# Calculated band gaps for crystals that contain magnesium

Below, the table shows the band gaps of 12 crystals that contain magnesium, as we calculate them with PBE+D3 in SIESTA 5.4.2. We first relax all structures with PBE and then carry out the calculations on them. The column for mean atomic mass needs no calculation, since the formula alone determines it.

| crystal | mean atomic mass (u) | band gap (eV) |
|---|---|---|
| MgZn2CdTe4 (Pm) | 97.2 | 1.278 |
| Mg3B2Se6 (Pnnm) | 51.7 | 1.371 |
| MgZn2CdO4 (R3m) | 41.4 | 0.557 |
| Mg3Zn3Cd2O8 (P3m1) | 38.9 | 0.716 |
| MgZn2O3 (P6_3mc) | 33.8 | 1.478 |
| Mg2SiSnN4 (I-4) | 31.4 | 2.135 |
| Mg2As2O7 (C2/m) | 28.2 | 3.092 |
| Mg3B2S6 (Pnnm) | 26.1 | 1.737 |
| MgZnSi2N4 (Pc) | 25.2 | 3.478 |
| MgSiO3 (C2/c) | 20.1 | 4.439 |
| Mg3B2O6 (Pnnm) | 17.3 | 5.167 |
| MgH2 (rutile) | 8.8 | 3.730 |

Crystals with a larger band gap tend to have a lower mean atomic mass. MgZn2CdTe4 does not follow this trend. Its band gap is larger than that of MgZn2CdO4 (1.278 eV against 0.557 eV), but its mean atomic mass is higher (97.2 u against 41.4 u). Likewise, Mg3B2Se6 does not follow the tendency when we compare it with Mg3Zn3Cd2O8. Its band gap is larger, 1.371 eV against 0.716 eV, but its mean atomic mass is higher, 51.7 u against 38.9 u. The band gap declines steadily through the series Mg3B2O6 5.167 eV, Mg3B2S6 1.737 eV, Mg3B2Se6 1.371 eV, in which one element moves down its group. Averaged over the 3 crystals that contain cadmium, the band gap is 0.850 eV. For the remaining crystals, the mean is 2.959 eV.